Results for point defects in crystals that contain aluminium: maximum atomic spin moment and gap between filled and empty levels

For 6 point defects in crystals that contain aluminium, the maximum atomic spin moment and gap between filled and empty levels were calculated with r2SCAN using GPAW, and the results are collected in the table below. Before these calculations, all structures had been relaxed with PBEsol.

```
crystal      crystal structure                                                                               defect  max. spin moment of an atom (μB)  gap between filled and empty levels (eV)
Al4C3                     R-3m  C vacancy (6-fold site), +1.5% biaxial strain in the (0001) plane, cell of 48 atoms                              0.06                                      0.67
GaAlP2                     R3m                 Ge-doped, +4.5% biaxial strain in the (0001) plane, cell of 28 atoms                              0.10                                      0.00
GaAl3N4                  Pm-3m                                                     N interstitial, cell of 33 atoms                              0.13                                      0.00
AlGaIn2O6                   Cm                                                           Zn-doped, cell of 30 atoms                              0.14                                      0.05
Al5In2As4P3                R3m                                  In vacancy (next to 1 As and 3 P), cell of 41 atoms                              0.26                                      0.00
Al2O3                     R-3c                                                                              16.7% P                              0.32                                      1.13
```

Within this set, knowing the gap between filled and empty levels of a crystal says little about its maximum atomic spin moment. For the 3 entries that contain gallium, the mean gap between filled and empty levels comes to 0.02 eV. For all other entries it is 0.60 eV.